Point defects in crystals that contain zinc: distance to the site's neighbours, substitution energy and change in volume per atom

We consider 7 point defects in crystals that contain zinc. Their distance to the site's neighbours, substitution energy and change in volume per atom, given in the table, are results of PBE calculations carried out in SIESTA.

```
crystal,crystal structure,defect,mean distance to neighbours (Å),substitution energy (eV),change in volume (%)
InGaZnO4,R3m,"F-doped, cell of 28 atoms",2.20,-0.3,2.28
LiZnN,half-Heusler,"Cd-doped, cell of 48 atoms",2.31,3.9,4.28
Zn3P2S8,P-4n2,"Li-doped, cell of 26 atoms",2.39,0.0,0.80
Zn3CdSeS3,P3m1,"Mg-doped, +3% biaxial strain in the (0001) plane, cell of 32 atoms",2.49,-1.3,0.48
HfZnCu2S4,I-4,"Ag-doped, cell of 32 atoms",2.53,0.3,1.74
ZnTe,zinc blende,"Sb-doped, cell of 32 atoms",2.60,1.5,-0.24
ZrZn2,cubic Laves,"Ti-doped, cell of 24 atoms",3.05,0.3,-1.24
```

- A larger change in volume per atom is generally accompanied by a smaller distance to the site's neighbours in this table.
- One exception is Cd-doped LiZnN. Its change in volume per atom of 4.28 % exceeds the 2.28 % of F-doped InGaZnO4, while its distance to the site's neighbours, at 2.31 Å, is larger than that of F-doped InGaZnO4, at 2.20 Å.
- The change in volume per atom is largest for Cd-doped LiZnN, which reaches 4.28 %, and smallest for Ti-doped ZrZn2, which has -1.24 %.

The defects are taken to be neutral, and their energies refer to atoms exchanged with the pure elements.